Here you find 9 crystals of space group Pm with their density, lattice parameter b, lattice parameter a and density of states at the Fermi level, all calculated with PBE using the unnamed code. I expect the volumes from PBE to be slightly larger than measured, and the densities therefore slightly too low.

| crystal | density (g/cm³) | b (Å) | a (Å) | DOS at the Fermi level (states/eV per atom) |
|---|---|---|---|---|
| Zr3TiAl3Ga | 5.307 | 3.00 | 5.992 | 0.8 |
| PdPtIr2Si4 | 11.134 | 3.56 | 5.475 | 0.1 |
| Ni2PdPtSi4 | 8.012 | 3.47 | 5.379 | 0.4 |
| Co2PdPtSi4 | 8.206 | 3.42 | 5.303 | 0.2 |
| Ti3PtSi3Ge | 6.395 | 3.24 | 5.877 | 0.7 |
| CdCu3O4 | 6.119 | 3.36 | 5.276 | 0.7 |
| NiPtSiGe | 10.022 | 3.57 | 5.485 | 0.3 |
| Ti3NbSi2Ge2 | 5.773 | 3.64 | 4.582 | 0.6 |
| Si7C | 2.469 | 3.64 | 6.058 | 0.1 |

On the whole, lattice parameter b falls as density of states at the Fermi level rises in this table, though not in every case. Among the exceptions I count Ti3NbSi2Ge2 and Co2PdPtSi4. Here the crystal with the higher density of states at the Fermi level, Ti3NbSi2Ge2 (0.6 states/eV per atom against 0.2 states/eV per atom), has the larger lattice parameter b (3.64 Å against 3.42 Å). I split the table into the 3 crystals that contain titanium and the remaining ones. Their mean densities of states at the Fermi level are 0.7 states/eV per atom and 0.3 states/eV per atom.